**Table of densities of states near the Fermi level for crystals that contain tantalum**

Here we look at 10 crystals that contain tantalum. Their densities of states near the Fermi level were calculated in FLEUR MaX-R8.1 with PBEsol, and the table below shows the results. The crystal structures used here had been relaxed beforehand with PBE. The mean atomic mass in the table is not a result of the calculations, since it follows directly from the chemical formula.

| crystal | structure | mean atomic mass (u) | DOS within 0.2 eV of the Fermi level (states/eV per atom) |
|---|---|---|---|
| TaVW2 | P2/m | 149.9 | 0.8 |
| TiTa3C4 | Pm-3m | 79.8 | 0.3 |
| Ta2Ga | P6_3/mmc | 143.9 | 0.7 |
| TaCo3 | Cu3Au type | 89.4 | 1.0 |
| TiTaC2 | P4/mmm | 63.2 | 0.3 |
| TaNb2C3 | P-6m2 | 67.1 | 0.8 |
| TaSiC2 | R3m | 58.3 | 0.4 |
| Ta3As5 | Pmmm | 114.7 | 0.6 |
| TaNb3Bi4 | Pmm2 | 161.9 | 0.3 |
| HfTiTaN3 | P3m1 | 74.9 | 0.4 |

The density of states near the Fermi level and the mean atomic mass do not appear to be related in any clear way for these crystals. Grouping the crystals gives the following means for the density of states near the Fermi level: 0.3 states/eV per atom for the 3 that contain titanium, and 0.7 states/eV per atom for the remainder.